### Crystals of three elements: formation energy, bulk modulus and Debye temperature

This table covers 12 crystals of three elements. For each crystal it gives formation energy, bulk modulus and Debye temperature. The values come from PET-OMat-S calculations run in UPET.

| crystal | formation energy (eV/atom) | bulk modulus (GPa) | elastic Debye temperature (K) |
|---|---|---|---|
| Fe6CoPt (Amm2) | −0.0532 | 168.0 | 398.94 |
| Cr6GaSi (R-3m) | −0.0594 | 146.8 | 533.13 |
| CoAuSn2 (P3m1) | −0.1232 | 89.8 | 216.53 |
| CoPdSe2 (R-3m) | −0.1722 | 85.0 | 242.19 |
| NbCoSi2 (Pmmm) | −0.2823 | 175.2 | 391.64 |
| Ga2InAs3 (I-4m2) | −0.2831 | 55.1 | 275.63 |
| LaZnCu (Imm2) | −0.2979 | 53.8 | 181.08 |
| MnZnS2 (Cm) | −0.6835 | 62.0 | 307.49 |
| SrCu2S2 (I4/mmm) | −0.9058 | 74.5 | 293.18 |
| V3Al3N8 (P-6) | −0.9110 | 163.0 | 537.26 |
| HfCrN2 (P-3m1) | −0.9279 | 223.0 | 525.86 |
| ZnTl2Cl4 (P2_1) | −1.2781 | 8.4 | 93.44 |

Sorting by bulk modulus gives a rough picture of the Debye temperature. Crystals with a higher bulk modulus mostly also have a higher Debye temperature. CoAuSn2 and MnZnS2 are an example of an exception. Although the bulk modulus of CoAuSn2 is higher, at 89.8 GPa against 62.0 GPa, its Debye temperature is lower, at 216.53 K against 307.49 K. For HfCrN2, the bulk modulus is 223.0 GPa. No other crystal in the table reaches this value. At the other end, ZnTl2Cl4 has the lowest bulk modulus, 8.4 GPa.